The table gives the minimum direct gaps calculated for 7 crystals of three elements. The calculations were performed with GPAW 26.7.0 at the PBEsol level. All calculations were performed on geometries previously relaxed with r2SCAN. The mean atomic mass in the table is not a result of the calculations but follows directly from the chemical formula.

```
crystal   structure  mean atomic mass (u)  minimum direct gap (eV)
TiGe3O8        C2/m                  32.8                     1.89
LaNbO4        P-4m2                  49.3                     2.06
AlAgO2     P6_3/mmc                  41.7                     2.48
HfSiO4        P-6m2                  45.1                     5.14
AgReO4       I4_1/a                  59.7                     1.98
ZrSO         P4/nmm                  46.4                     0.71
Sn2Bi2O7      Fd-3m                  69.8                     2.93
```

When the mean atomic mass is compared with the minimum direct gap, no clear pattern emerges.